## Minimum optical phonon frequency and lattice parameter a of crystals of the CdI2 type

Here we have 14 crystals of the CdI2 type, and the table gives their minimum optical phonon frequency and lattice parameter a as we calculate them with SevenNet-l3i5 in SevenNet.

```
crystal	min. optical phonon at Γ (cm⁻¹)	a (Å)
Nb2C	162.6	3.148
V2Mn	94.8	4.132
Ta2C	123.3	3.129
Pt2Rh	52.2	2.777
Al2Mo	38.2	4.441
LiAu2	41.7	2.856
Al2Si	75.3	2.835
V2C	216.6	2.896
Mn2Pd	-36.6	2.580
Al2Re	97.1	4.332
AuPt2	43.5	2.825
PdPt2	72.3	2.806
Al2Co	-66.5	4.049
Ni2Pd	83.7	2.654
```

Al2Mo has the largest lattice parameter a in the table, 4.441 Å, and Mn2Pd has the smallest, 2.580 Å. If we plot minimum optical phonon frequency against lattice parameter a for these crystals, we get no clear pattern. For LiAu2 we find a lattice parameter a of 2.856 Å and a minimum optical phonon frequency of 41.7 cm⁻¹. For V2C the lattice parameter a is about the same, 2.896 Å, but the minimum optical phonon frequency is clearly different, 216.6 cm⁻¹.

Check the signs in the phonon table. A negative entry means the frequency is imaginary, and with an imaginary frequency the structure cannot stay stable in this form.